**Crystals that contain barium: static permittivity, elastic constant C44 and electronic permittivity**

Calculations with the unnamed plane-wave code at the r2SCAN level have now been completed for 9 crystals that contain barium, and the table gives their static permittivity, elastic constant C44 and electronic permittivity. The column of mean atomic masses follows from each formula and needs no calculation.

| crystal | mean atomic mass (u) | static relative permittivity | C44 (GPa) | electronic relative permittivity |
|---|---|---|---|---|
| BaWO4 (I4_1/a) | 64.2 | 8.7 | 28.53 | 3.27 |
| CsBa2AsBr2 (P-6m2) | 107.0 | 10.6 | 11.66 | 4.37 |
| BaTe (rock salt) | 132.5 | 11.5 | 12.10 | 5.31 |
| BaSe (rock salt) | 108.2 | 12.3 | 16.42 | 4.75 |
| BaS (rock salt) | 84.7 | 13.1 | 19.10 | 4.38 |
| BaO2 (I4/mmm) | 56.4 | 14.0 | 31.27 | 3.36 |
| BaSnO3 (cubic perovskite) | 60.8 | 18.3 | 104.26 | 4.35 |
| BaO (NiAs type) | 76.7 | 23.4 | 23.77 | 4.18 |
| BaZrO3 (cubic perovskite) | 55.3 | 54.1 | 90.92 | 4.48 |

The highest elastic constant C44 in the table belongs to BaSnO3, at 104.26 GPa, and the lowest to CsBa2AsBr2, at 11.66 GPa. With some exceptions, the crystals whose elastic constant C44 is higher show a lower mean atomic mass. For BaTe and CsBa2AsBr2, things go the other way: BaTe leads in elastic constant C44 with 12.10 GPa against 11.66 GPa, but its mean atomic mass is higher, at 132.5 u compared with 107.0 u. Of the crystals listed, 5 contain oxygen. Their mean elastic constant C44 is 55.75 GPa, while the remaining ones average 14.82 GPa. With one element moving down its group, the elastic constant C44 falls throughout: BaS 19.10 GPa, BaSe 16.42 GPa, BaTe 12.10 GPa.